# Table of band gap, ionisation energy and electron affinity for films with (001) faces

The table lists band gap, ionisation energy and electron affinity for 7 films with (001) faces. All values were calculated at the LDA level with GPAW 26.7.0.

| crystal | crystal structure | film | band gap (eV) | ionisation energy (eV) | electron affinity (eV) |
|---|---|---|---|---|---|
| SiGe(001) | Pmma | 22.0 Å, H-capped | 0.559 | 4.608 | 4.05 |
| Ta2O5(001) | C2/m | 3.4 Å | 0.847 | 5.527 | 4.68 |
| TiO2(001) | I4_1/amd | 7.1 Å | 1.566 | 6.527 | 4.96 |
| Al2O3(001) | C2/m | 21.7 Å | 3.041 | 6.891 | 3.85 |
| SiO2(001) | – | 9 Å, O at the surface | 3.666 | 8.143 | 4.48 |
| HfO2(001) | rutile | 6.4 Å | 4.199 | 6.757 | 2.56 |
| LiBr(001) | rock salt | 10.8 Å | 4.903 | 6.731 | 1.83 |

Crystals with a larger band gap mostly have a smaller electron affinity. The tendency does not hold for TiO2(001) compared with SiGe(001). TiO2(001) has the larger band gap, 1.566 eV against 0.559 eV. Its electron affinity of 4.96 eV is still larger than the 4.05 eV of SiGe(001). The electron affinity ranges from 1.83 eV for LiBr(001) to 4.96 eV for TiO2(001).